The table lists the band gap and volume per atom of 10 crystals of space group C2/m that contain aluminium, all calculated with LDA in SIESTA.

| crystal | band gap (eV) | volume per atom (Å³) |
|---|---|---|
| AlCuSb4Te8 | 0.00 | 27.96 |
| AlInCu2O4 | 1.09 | 11.43 |
| AlNi | 0.00 | 11.80 |
| AlIn3N4 | 0.84 | 11.48 |
| Al4CuRu | 0.00 | 13.51 |
| Sc2AlAg3O6 | 2.01 | 12.28 |
| Al2NiS4 | 0.00 | 15.57 |
| TaAlO4 | 4.03 | 11.50 |
| TiTaAl6 | 0.00 | 15.16 |
| Ga3AlN4 | 1.19 | 9.01 |

Crystals with a larger volume per atom mostly had a smaller band gap. Sc2AlAg3O6 and AlIn3N4 went against this. With a volume per atom of 12.28 Å³, Sc2AlAg3O6 exceeded AlIn3N4, at 11.48 Å³, yet the band gap of Sc2AlAg3O6 was 2.01 eV and thus larger than the 0.84 eV of AlIn3N4. Some of these crystals exist only on paper, and calculations of this kind could not show whether all of them can be made.